Calculated with r2SCAN in VASP, the surface energy, ionisation energy, electron affinity and band gap of 7 films with (100) faces that contain oxygen are summarized in the following table.

```
crystal	crystal structure	film	surface energy (J/m²)	ionisation energy (eV)	electron affinity (eV)	band gap (eV)
HfGeO4(100)	Cmmm	6.5 Å	0.9	8.437	6.1	2.29
MgTaNbO6(100)	P-42_1m	7.1 Å	1.2	8.238	5.0	3.19
ZrTiO4(100)	Pmma	9.7 Å	1.0	6.689	4.0	2.64
LaZnSbO(100)	P4/nmm	6.3 Å	0.8	2.942	2.6	0.35
KNa2AsO4(100)	I-42m	5.7 Å	0.6	6.204	2.2	4.00
Bi2O3(100)	P2_1/c	10.8 Å	0.5	4.663	1.8	2.83
RbO(100)	Immm	8.3 Å	0.4	2.000	0.5	1.45
```

Crystals with a higher surface energy tend to have a larger electron affinity as well. Exceptions do occur. MgTaNbO6(100) has a higher surface energy than HfGeO4(100) (1.2 J/m² against 0.9 J/m²), yet its electron affinity is smaller (5.0 eV against 6.1 eV). At 6.1 eV, the electron affinity of HfGeO4(100) is the largest in the table. That of RbO(100), 0.5 eV, is the smallest.